Calculated density of states near the Fermi level and substitution energy, point defects in crystals that contain aluminium

For 13 point defects in crystals that contain aluminium I ran LDA calculations in Quantum ESPRESSO 7.5. The table gives the resulting density of states near the Fermi level and substitution energy.

| crystal | crystal structure | defect | DOS within 0.4 eV of the Fermi level (states/eV per atom) | substitution energy (eV) |
|---|---|---|---|---|
| Al5GaPN5 | P3m1 | Hg-doped, cell of 36 atoms | 0.030 | 4.17 |
| NbCrAlC | P6_3mc | Cl-doped, cell of 32 atoms | 0.599 | 2.16 |
| AlNi | CsCl type | In-doped, cell of 32 atoms | 0.403 | 1.48 |
| Al6Co | R-3m | Sn-doped, cell of 28 atoms | 0.503 | 0.98 |
| Al2InAsN2 | I-4m2 | Fe-doped, cell of 30 atoms | 0.285 | 0.85 |
| Ti4AlInC2 | P-6m2 | Zn-doped, cell of 32 atoms | 0.420 | 0.77 |
| AlInSbN | R3m | Si-doped, cell of 28 atoms | 0.222 | 0.68 |
| Al3InC3 | P-6m2 | Pb-doped, cell of 28 atoms | 0.274 | 0.60 |
| Ta3AlC2 | P6_3/mmc | Si-doped, cell of 48 atoms | 0.217 | 0.24 |
| TiAl3Mo3 | R3 | V-doped, cell of 35 atoms | 0.770 | 0.10 |
| MgAl2InSi2 | Pmn2_1 | Sb-doped, cell of 24 atoms | 0.343 | 0.08 |
| AlRu | CsCl type | Si-doped, cell of 32 atoms | 0.678 | -0.59 |
| Al2Cu | I4/mcm | Ni-doped, cell of 24 atoms | 0.356 | -0.92 |

Of all entries, Hg-doped Al5GaPN5 has the highest substitution energy (4.17 eV) and Ni-doped Al2Cu the lowest (-0.92 eV). Sorting by substitution energy gives no clear order in the density of states near the Fermi level. Mean substitution energy: 1.90 eV for the 3 crystals that contain nitrogen, 0.49 eV for the rest.

The energies assume neutral defects. Atoms added or removed come from or go to the pure elements.